Calculated values (PBE, Quantum ESPRESSO) of the minimum direct gaps are tabulated for 14 crystals that contain oxygen. The calculations used structures previously relaxed with PBEsol. Mean atomic masses are taken from the formulas, not from the calculations.

```
crystal,structure,mean atomic mass (u),minimum direct gap (eV)
LaAl2BiO6,P-3m1,49.78,2.6
AlGaO3,Cm,28.94,3.2
ScBiO3,Cc,60.39,2.8
SrCaZr2O6,I-42m,40.61,3.9
BaSrTi2O6,Fm-3m,41.67,1.9
MgZn2CdO4,Pm,41.43,0.8
KYO2,R-3m,40.00,4.3
LaLuSc2O6,R3,49.98,4.3
Ba4PtO6,R-3c,76.40,1.9
In2O3,Ia-3,55.53,1.2
Y2SnPbO6,R32,59.97,1.3
Hf4Zn3SnO12,Im-3,61.04,3.8
TiO2,P4_2/mnm,26.62,1.9
ZrHfPb2O6,R3m,78.01,3.1
```

Similar mean atomic mass, different minimum direct gap: LaAl2BiO6 has 49.78 u and 2.6 eV, LaLuSc2O6 has 49.98 u and 4.3 eV. Sorting by the mean atomic mass gives no clear ordering of the minimum direct gap.